We start with 9 crystals of four elements. Their maximum atomic spin moment, mean nearest-neighbour distance and formation energy were calculated with PBE in VASP, and the table shows the results. The column with the mean atomic mass follows from the formula alone, not from the calculations. These results do not show that every crystal listed can be made. Some of them have so far existed only on paper.

\begin{tabular}{lrrrrr}
\hline
crystal & structure & mean atomic mass (u) & max. spin moment of an atom (μB) & mean nearest-neighbour distance (Å) & formation energy (eV/atom) \\
\hline
LiScMn2O4 & P4/mmm & 28.2 & 3.02 & 2.019 & -2.0103 \\
VCuGe2O6 & R3 & 35.6 & 1.96 & 1.925 & -1.4889 \\
GdAlGa2O6 & Cm & 42.0 & 6.76 & 1.918 & -2.4392 \\
NbV2WO8 & Pmmm & 42.2 & 1.75 & 1.979 & -2.2809 \\
KLaMoO4 & I4mm & 48.3 & 1.11 & 2.128 & -2.3482 \\
HfNbRu2O8 & C2/m & 50.1 & 0.69 & 2.009 & -2.0179 \\
CoNiPdRu & Pmmm & 81.3 & 1.83 & 2.586 & 0.2011 \\
LaYRu6Sn4 & P6/mmm & 109.1 & 0.37 & 2.779 & -0.1161 \\
MnCoBiSb3 & Pm & 114.7 & 2.54 & 2.584 & -0.0156 \\
\hline
\end{tabular}

At one end of the range is LaYRu6Sn4, whose mean nearest-neighbour distance is largest in the table at 2.779 Å, and at the other end is GdAlGa2O6, whose mean nearest-neighbour distance is smallest, at 1.918 Å. Crystals with a larger mean nearest-neighbour distance tend to have a higher mean atomic mass as well, although the trend is not strict. LiScMn2O4 and GdAlGa2O6 are an example that does not fit. Although the mean nearest-neighbour distance of LiScMn2O4 is larger (2.019 Å, versus 1.918 Å for GdAlGa2O6), its mean atomic mass is lower (28.2 u, versus 42.0 u).